The table covers 11 crystals of four elements. Its columns give the band gap and volume per atom. Every value comes from a calculation with r2SCAN0 in VASP 6.6.1.

\begin{tabular}{lrrr}
\hline
crystal & structure & band gap (eV) & volume per atom (Å³) \\
\hline
InCdSbS & R3m & 1.19 & 29.9 \\
AlInSbAs & P3m1 & 1.51 & 28.3 \\
In2CuAgSe4 & I-4 & 1.75 & 26.2 \\
InCdPS & R3m & 2.55 & 25.2 \\
Au2HgSiSe4 & I-42m & 0.88 & 25.0 \\
AlInAsP & P3m1 & 2.61 & 23.8 \\
Cu2HgSiSe4 & I-42m & 1.90 & 22.3 \\
TlCu2BSe4 & I-4 & 1.91 & 20.8 \\
Ba2ZrSnO6 & Fm-3m & 7.18 & 14.2 \\
Mg2GaIn3O8 & R-3m & 4.87 & 12.0 \\
Mg2Al3GaO8 & R-3m & 7.78 & 9.5 \\
\hline
\end{tabular}

Crystals with a larger band gap mostly have a smaller volume per atom. Check AlInSbAs and Au2HgSiSe4 for yourself. AlInSbAs has the larger band gap (1.51 eV, against 0.88 eV for Au2HgSiSe4), yet its volume per atom (28.3 Å³) is larger than that of Au2HgSiSe4 (25.0 Å³).

The calculations cover crystals that may not all be makeable. Some exist only on paper.